The table lists the maximum atomic spin moment and density of states near the Fermi level of 14 point defects in crystals that contain cobalt, as calculated with PBEsol in Quantum ESPRESSO.

```
crystal,crystal structure,defect,max. spin moment of an atom (μB),DOS within 0.4 eV of the Fermi level (states/eV per atom)
CaCo2As2,I4/mmm,"As-on-Co antisite, cell of 25 atoms",0.663,0.7
Al2Co,CdI2 type,"Al-on-Co antisite, cell of 27 atoms",0.001,0.6
Al3CoCu2,P4/mmm,"Cu vacancy, cell of 23 atoms",0.568,0.3
CoPd,P3m1,6.25% Fe,2.983,1.0
CoNiB,Fmmm,"B vacancy, −2.4% biaxial strain in the (100) plane, cell of 23 atoms",1.103,0.9
YCo5,P6/mmm,10% Cu,1.545,1.3
Co5PdPt4,P4/mmm,12.5% Au,1.957,1.2
Co2Pd,I4/mmm,20% Cu,1.790,1.0
TaCo6W,P-6m2,16.7% Pt,0.535,0.8
MnCoNi6,P4/mmm,"Ni vacancy (next to 4 Mn and 8 Ni), cell of 31 atoms",3.263,1.1
AlCoCu2,P4mm,"Pt-doped, cell of 32 atoms",0.230,0.6
BaCoO3,P6_3/mmc,"Ba vacancy, cell of 29 atoms",0.951,0.4
Co,hcp,2.78% Au,1.718,0.9
TiCo,CsCl type,"Mg-doped, cell of 32 atoms",0.777,1.0
```

For YCo5 with 10% Cu a density of states near the Fermi level of 1.3 states/eV per atom was obtained, the highest in the set, and for the Cu vacancy in Al3CoCu2 one of 0.3 states/eV per atom, the lowest. A tendency is seen for the density of states near the Fermi level to rise with the maximum atomic spin moment: a larger maximum atomic spin moment mostly goes with a higher density of states near the Fermi level. An exception is found in CoPd with 6.25% Fe and YCo5 with 10% Cu: the maximum atomic spin moment of CoPd with 6.25% Fe is larger (2.983 μB against 1.545 μB), yet its density of states near the Fermi level is lower (1.0 states/eV per atom against 1.3 states/eV per atom). Averaged over the 3 crystals that contain aluminium, the density of states near the Fermi level is 0.5 states/eV per atom, while the remaining crystals average 0.9 states/eV per atom.